The table below lists elastic constant C13, longitudinal speed of sound, formation energy and volume per atom for 8 crystals that contain lead, all calculated with SevenNet-0 in SevenNet 0.13.0.

```
crystal    structure  C13 (GPa)  longitudinal speed of sound (km/s)  formation energy (eV/atom)  volume per atom (Å³)
SrHf2PbO6     P4/mmm       89.0                                 5.7                      -2.993                14.272
Si2PbN4        I-42d      134.2                                 6.0                      -0.287                12.206
Si3PbC4          R3m       43.1                                 6.4                       0.878                12.245
CsNaPb2F6         R3       25.8                                 2.8                      -2.474                20.753
Ba2TiPbO6       P4mm       57.0                                 5.1                      -2.430                15.084
Sr2TiPbO6     P4/mmm       70.3                                 6.1                      -2.377                13.955
La2HfPbO6        R-3       34.3                                 4.2                      -2.978                16.499
Ge9Pb            R3m       35.1                                 3.1                       0.066                25.786
```

There is a tendency for volume per atom and elastic constant C13 to move in opposite directions: where the volume per atom is larger, the elastic constant C13 is usually lower. An exception shows up with SrHf2PbO6, whose volume per atom of 14.272 Å³ is larger than that of Si3PbC4 (12.245 Å³). Its elastic constant C13, 89.0 GPa, is nonetheless higher than the 43.1 GPa of Si3PbC4.

With volume per atom values of 12.206 Å³ and 12.245 Å³, Si2PbN4 and Si3PbC4 are nearly matched, whereas their elastic constant C13 comes out at 134.2 GPa and 43.1 GPa. For CsNaPb2F6 the elastic constant C13 is 25.8 GPa, the lowest in the set, whereas Si2PbN4 reaches 134.2 GPa, the highest.